Using VASP with PBE, densities of states near the Fermi level were computed for 11 crystals that contain silver, and these values make up the table below. All geometries come from an earlier relaxation with PBEsol. Mean atomic masses need no calculation of this kind, since they follow from the formula.

<table>
<tr><th>crystal</th><th>structure</th><th>mean atomic mass (u)</th><th>DOS within 0.2 eV of the Fermi level (states/eV per atom)</th></tr>
<tr><td>Zn2AgH3O</td><td>P4/mmm</td><td>36.8</td><td>0.112</td></tr>
<tr><td>AgSiB</td><td>P6_3/mmc</td><td>48.9</td><td>0.144</td></tr>
<tr><td>Rb2AgPdF6</td><td>I4/mmm</td><td>49.9</td><td>0.354</td></tr>
<tr><td>LiAl2AgPd4</td><td>R-3m</td><td>74.3</td><td>0.390</td></tr>
<tr><td>InAg2IN2</td><td>I-4m2</td><td>80.9</td><td>0.319</td></tr>
<tr><td>ZrAgGe</td><td>I4/mmm</td><td>90.6</td><td>0.285</td></tr>
<tr><td>Fe3Ag3Sb2</td><td>P4mm</td><td>91.8</td><td>0.494</td></tr>
<tr><td>Ni2CuAg3Sn2</td><td>Pm</td><td>92.7</td><td>0.440</td></tr>
<tr><td>CuAgPdSn</td><td>Pmn2_1</td><td>99.1</td><td>0.362</td></tr>
<tr><td>Ag3Rh3Sb2</td><td>P4mm</td><td>109.5</td><td>0.571</td></tr>
<tr><td>Ag3PtSn4</td><td>P2/m</td><td>124.2</td><td>0.365</td></tr>
</table>

As a rule, though not without exceptions, a higher mean atomic mass goes together with a higher density of states near the Fermi level in this table. Against the tendency, Ag3PtSn4 combines a higher mean atomic mass than Fe3Ag3Sb2 (124.2 u against 91.8 u) with a density of states near the Fermi level that is lower (0.365 states/eV per atom against 0.494 states/eV per atom).

Whether every one of these crystals can actually be made is not shown by such calculations. Some exist only on paper.